In what follows, 7 sheets that contain bromine are compared by their minimum direct gap and ionisation energy, all calculated with r2SCAN+D3(BJ) in VASP.

```
crystal                      form  minimum direct gap (eV)  ionisation energy (eV)
ZrBrN                    3 layers                    2.227                    6.69
AuBr                     2 layers                    2.067                    5.50
SbBr3                    2 layers                    3.136                    6.99
La2GeBr2                 3 layers                    0.692                    4.88
NbS2Br2              single layer                    1.925                    5.88
MoTe4Br                  2 layers                    1.165                    5.13
CdBr2     turned 180°, Br over Br                    3.776                    7.58
```

Where the minimum direct gap is larger, the ionisation energy is usually higher too. One exception is AuBr: its minimum direct gap is larger than that of NbS2Br2 (2.067 eV against 1.925 eV), yet its ionisation energy, 5.50 eV, is lower than that of NbS2Br2, 5.88 eV. With 3.776 eV, CdBr2 has the largest minimum direct gap in the table, and La2GeBr2 has the smallest, at 0.692 eV.